Table of band gaps for crystals that contain gallium

With PBEsol+D3(BJ) in SIESTA, we calculate the band gaps of 9 crystals that contain gallium and list them below. The structures come from an earlier relaxation with PBEsol. The column of mean atomic mass needs no calculation. We read it off the formula.

```
crystal,structure,band gap (eV),mean atomic mass (u)
Ga4InSb4P,Cm,0.00,91.17
Ga3SbAsP,Imm2,0.32,72.80
AlGaInAs3,P1,0.71,72.72
GaIn2P3,I-4m2,0.92,65.38
GaInP2,Pmn2_1,1.14,61.62
Al2GaSbP2,I-4m2,0.91,51.23
AlGaIn2O6,R3,2.10,42.23
Al2GaP2N,I-4m2,0.34,33.27
AlGaO3,R3c,3.82,28.94
```

The band gap is largest for AlGaO3 and smallest for Ga4InSb4P: 3.82 eV against 0.00 eV. Where the band gap is larger, the mean atomic mass tends to be lower.

Compare GaIn2P3 and Al2GaP2N. The band gap of GaIn2P3 is larger, 0.92 eV against 0.34 eV, but its mean atomic mass is higher: 65.38 u against 33.27 u. The 6 crystals that contain phosphorus have a mean band gap of 0.60 eV, while the others average 2.21 eV.